### Mean nearest-neighbour distance and density of crystals of three elements

I calculated the mean nearest-neighbour distance and density of 12 crystals of three elements with PET-MAD-S 1.6+D3(BJ) in UPET, and the results are in the table below. The mean atomic mass in the table is not a result of the calculations. It follows directly from the formula.

```json
[
  {"crystal": "Al4GeO8", "structure": "C2/m", "mean nearest-neighbour distance (Å)": 1.7903, "mean atomic mass (u)": 23.73, "density (g/cm³)": 4.0},
  {"crystal": "GaAl3N4", "structure": "P6_3mc", "mean nearest-neighbour distance (Å)": 1.8897, "mean atomic mass (u)": 25.84, "density (g/cm³)": 4.1},
  {"crystal": "GaIn2N3", "structure": "Cm", "mean nearest-neighbour distance (Å)": 2.0280, "mean atomic mass (u)": 56.90, "density (g/cm³)": 6.8},
  {"crystal": "Al2AsP", "structure": "P3m1", "mean nearest-neighbour distance (Å)": 2.3893, "mean atomic mass (u)": 39.96, "density (g/cm³)": 3.1},
  {"crystal": "ReSeS", "structure": "P-1", "mean nearest-neighbour distance (Å)": 2.4057, "mean atomic mass (u)": 99.08, "density (g/cm³)": 8.4},
  {"crystal": "W4SeS7", "structure": "R3m", "mean nearest-neighbour distance (Å)": 2.4157, "mean atomic mass (u)": 86.56, "density (g/cm³)": 7.9},
  {"crystal": "Ga4Se3S", "structure": "P-6m2", "mean nearest-neighbour distance (Å)": 2.4233, "mean atomic mass (u)": 68.48, "density (g/cm³)": 4.8},
  {"crystal": "ZnSnSe2", "structure": "R3m", "mean nearest-neighbour distance (Å)": 2.5415, "mean atomic mass (u)": 85.51, "density (g/cm³)": 5.2},
  {"crystal": "SnPbP2", "structure": "R3m", "mean nearest-neighbour distance (Å)": 2.5576, "mean atomic mass (u)": 96.96, "density (g/cm³)": 5.2},
  {"crystal": "HfPtSe4", "structure": "P2/m", "mean nearest-neighbour distance (Å)": 2.5726, "mean atomic mass (u)": 114.91, "density (g/cm³)": 8.2},
  {"crystal": "Ba3SrF8", "structure": "Pm-3m", "mean nearest-neighbour distance (Å)": 2.5742, "mean atomic mass (u)": 54.30, "density (g/cm³)": 4.8},
  {"crystal": "Al2InSb3", "structure": "I-4m2", "mean nearest-neighbour distance (Å)": 2.6893, "mean atomic mass (u)": 89.01, "density (g/cm³)": 4.8}
]
```

The density ranges from 3.1 g/cm³ for Al2AsP to 8.4 g/cm³ for ReSeS. Crystals with a higher mean atomic mass mostly have a higher density as well. This does not hold for Al2InSb3 and GaIn2N3. Although Al2InSb3 has a higher mean atomic mass, 89.01 u against 56.90 u, its density of 4.8 g/cm³ is lower than the 6.8 g/cm³ of GaIn2N3. Although the atoms of Al2InSb3 are heavier than those of GaIn2N3, Al2InSb3 has the lower density. The reason is the volume per atom, which is 30.7 Å³ for Al2InSb3 and 13.9 Å³ for GaIn2N3. A further case is SnPbP2 compared with W4SeS7. Their mean atomic mass values are 96.96 u and 86.56 u, so the higher mean atomic mass belongs to SnPbP2, while their density values are 5.2 g/cm³ and 7.9 g/cm³, which means the density of SnPbP2 is lower. The larger volume per atom of SnPbP2 accounts for its lower density. It is 31.1 Å³, against 18.2 Å³ for W4SeS7, which more than makes up for the heavier atoms of SnPbP2. W4SeS7 and ZnSnSe2 are a useful pair here: almost the same mean atomic mass (86.56 u versus 85.51 u), but a clearly different density (7.9 g/cm³ versus 5.2 g/cm³).